Crystals of space group Fm-3m: band gap and effective electron mass

This table gives band gap and effective electron mass for 12 crystals of space group Fm-3m. Calculations done in SIESTA at the PBE level. Crystal structures: relaxed with PBEsol first. The values here were calculated on those. Mean atomic mass is not a calculated result. It follows from the formula.

| crystal | band gap (eV) | mean atomic mass (u) | electron mass (mₑ) |
|---|---|---|---|
| Ba2TiSnO6 | 2.8 | 54 | 0.462 |
| SrCaSn2O6 | 1.4 | 46 | 0.195 |
| LaNbSn2O6 | 1.3 | 57 | 0.267 |
| Ba2TaAlO6 | 3.6 | 58 | 0.824 |
| Ba2TiPbO6 | 1.4 | 63 | 0.369 |
| BaSrTi2O6 | 1.8 | 42 | 0.552 |
| TaAlGe2O6 | 2.0 | 45 | 0.276 |
| BaSrZr2O6 | 3.2 | 50 | 0.481 |
| LaNbPb2O6 | 1.7 | 74 | 0.285 |
| K2ScTlBr6 | 2.8 | 81 | 1.161 |
| La2ScAlO6 | 3.2 | 45 | 0.603 |
| Ca2LaNbO6 | 3.0 | 41 | 0.661 |

The band gap of Ba2TaAlO6 is the largest here, 3.6 eV. That of LaNbSn2O6 is the smallest, 1.3 eV. Crystals with a larger band gap mostly have a larger effective electron mass too. Not without exceptions. BaSrZr2O6 is an exception with respect to K2ScTlBr6. Its band gap is larger (3.2 eV against 2.8 eV), but its effective electron mass is smaller (0.481 mₑ against 1.161 mₑ). A calculation like this does not prove a crystal can be made. Some entries here are paper crystals only.